The following 10 crystals of space group Cmm2 that contain tin were calculated with MACE-MPA-0 in MACE 0.3.16, and the table gives their density and lattice parameter a.

| crystal | density (g/cm³) | a (Å) |
|---|---|---|
| Si7Sn9 | 4.662 | 8.54 |
| WGe2SnO8 | 7.170 | 6.55 |
| Li4Mg2SiSn | 2.627 | 9.22 |
| Zr2GeSnO8 | 5.681 | 6.77 |
| ZrSiSn2O8 | 5.833 | 6.63 |
| HfGeSn2O8 | 7.216 | 6.69 |
| Si2GeSnO8 | 5.458 | 6.20 |
| ZrSn2Pb3O9 | 8.289 | 5.88 |
| HfSiSn2O8 | 7.003 | 6.60 |
| Ti2Sn3O10 | 5.744 | 6.71 |

Li4Mg2SiSn has the largest lattice parameter a in this set (9.22 Å). The smallest value is that of ZrSn2Pb3O9 (5.88 Å). The lattice parameter a and the density broadly move in opposite directions: a larger lattice parameter a usually comes with a lower density. HfGeSn2O8 and Si2GeSnO8 do not follow this tendency. HfGeSn2O8 has the larger lattice parameter a (6.69 Å against 6.20 Å), but its density (7.216 g/cm³) is higher than that of Si2GeSnO8 (5.458 g/cm³). Splitting the table by whether the crystals contain silicon gives mean lattice parameters a of 7.44 Å for those 5 crystals and 6.52 Å for the others.